# A survey of crystals that contain silver: computed mean nearest-neighbour distance and formation energy

For 17 crystals that contain silver, the mean nearest-neighbour distance and formation energy listed in the table are results of calculations carried out with SIESTA 5.4.2 at the PBE level. The mean atomic mass requires no calculation, since it is fixed by the formula of each crystal.

```
crystal                   mean nearest-neighbour distance (Å)  mean atomic mass (u)  formation energy (eV/atom)
NaAgPdH4 (P4_2/mmc)                                    1.8751                    34                     -0.0760
LiAgGeO3 (Pmm2)                                        1.8928                    39                     -1.3122
AgS3N (R3c)                                            1.8777                    44                      0.2285
AgGeN (P6_3mc)                                         2.2668                    65                      0.2207
AgWO3 (cubic perovskite)                               2.1341                    68                     -1.4588
NiCu2Ag (P4mm)                                         2.5278                    73                      0.1304
Ni4CuAgSn2 (Pm)                                        2.6067                    80                      0.0031
AgMo (Cmme)                                            2.6993                   102                      0.2558
BaAg2Se2 (P-3m1)                                       2.8565                   102                     -0.9089
AgPd3 (Cu3Au type)                                     2.8202                   107                     -0.0121
Cu2AgPt (I-4m2)                                        2.7006                   108                     -0.0086
Ag3Pd3Sn2 (Pmm2)                                       2.8653                   110                     -0.2280
CdAg2Sn (P3m1)                                         2.9712                   112                      0.0627
CuAg3I4 (R-3m)                                         2.9909                   112                     -0.3235
AgSb3 (Cu3Au type)                                     3.3331                   118                      0.2906
Ag3Au (Cu3Au type)                                     2.9266                   130                     -0.0406
AgIrW2 (Pmm2)                                          2.7790                   167                      0.2567
```

In most of these crystals a larger mean nearest-neighbour distance is matched by a higher mean atomic mass, although this holds as a tendency rather than a rule. One pair that goes against it is CdAg2Sn and AgIrW2. Although CdAg2Sn has the larger mean nearest-neighbour distance, 2.9712 Å compared with 2.7790 Å, its mean atomic mass of 112 u is lower than the 167 u of AgIrW2. The comparison of AgPd3 and AgIrW2 is instructive: their mean nearest-neighbour distances, 2.8202 Å and 2.7790 Å, nearly coincide, yet their mean atomic masses of 107 u and 167 u are clearly apart.

Whether all of these crystals can be made is not something calculations of this kind can settle, and some of them exist only on paper.